### Calculated minimum direct gap and density across crystals that contain oxygen

The values of minimum direct gap and density in the table come from r2SCAN+SOC calculations in VASP on 9 crystals that contain oxygen. The formula alone fixes the mean atomic mass, so the calculations do not affect it.

```
crystal         structure  minimum direct gap (eV)  density (g/cm³)  mean atomic mass (u)
PbTiO3   cubic perovskite                     1.93              8.3                    61
Sr3MgO4             Pm-3m                     2.69              4.6                    44
HfPbO3   cubic perovskite                     2.65             10.4                    87
GaInO3                R32                     2.49              6.9                    47
PbTiO3               P4mm                     2.91              7.7                    61
BaSr3O4             Pm-3m                     2.81              5.2                    58
BaTiO3               P4mm                     2.59              6.0                    47
Sr3CdO4             Pm-3m                     1.14              5.6                    55
NaCNO                 R3m                     5.17              2.0                    16
```

The table places HfPbO3 at the top in density, with 10.4 g/cm³, and NaCNO at the bottom, with 2.0 g/cm³. Where the mean atomic mass is higher, the density is usually higher too. An exception is BaSr3O4, whose mean atomic mass of 58 u is higher than that of GaInO3 (47 u), while its density, 5.2 g/cm³, is lower than that of GaInO3, 6.9 g/cm³. With a volume per atom of 18.4 Å³ against 11.2 Å³, the atoms of BaSr3O4 take up more room than those of GaInO3. This outweighs their greater mass and makes BaSr3O4 the less dense crystal. The mean density reaches 8.8 g/cm³ among the 3 crystals that contain lead and 5.0 g/cm³ among the rest.